# Calculated volume per atom, longitudinal speed of sound, Debye temperature and shear modulus for crystals that contain oxygen

Below are the volume per atom, longitudinal speed of sound, Debye temperature and shear modulus of 9 crystals that contain oxygen. They were calculated with MACE 0.3.16, using MACE-MPA-0.

| crystal | structure | volume per atom (Å³) | longitudinal speed of sound (km/s) | elastic Debye temperature (K) | shear modulus (GPa) |
|---|---|---|---|---|---|
| Mg2NiO3 | Immm | 9.61 | 8.1 | 739.90 | 102 |
| CrCoO3 | R32 | 9.72 | 7.0 | 608.41 | 83 |
| ErWO4 | Cmmm | 13.35 | 5.7 | 417.19 | 76 |
| Sr3Ta2NbO9 | P-3m1 | 13.47 | 6.2 | 452.95 | 74 |
| TaNb3Ga4O16 | C2 | 11.08 | 6.6 | 492.68 | 67 |
| MnCrO4 | P2_1/m | 10.62 | 6.3 | 532.22 | 56 |
| KNaSb2O6 | R3 | 15.04 | 4.5 | 349.04 | 30 |
| Na2VBiO6 | R3 | 12.46 | 4.8 | 336.30 | 29 |
| ZnCdO2 | P-4m2 | 14.52 | 4.9 | 290.92 | 27 |

The highest Debye temperature was found for Mg2NiO3, at 739.90 K. The lowest Debye temperature belonged to ZnCdO2, at 290.92 K. As a tendency, the longitudinal speed of sound was higher for crystals with a higher Debye temperature. One exception was KNaSb2O6: its Debye temperature was higher than that of ZnCdO2 (349.04 K against 290.92 K), yet its longitudinal speed of sound was lower (4.5 km/s against 4.9 km/s).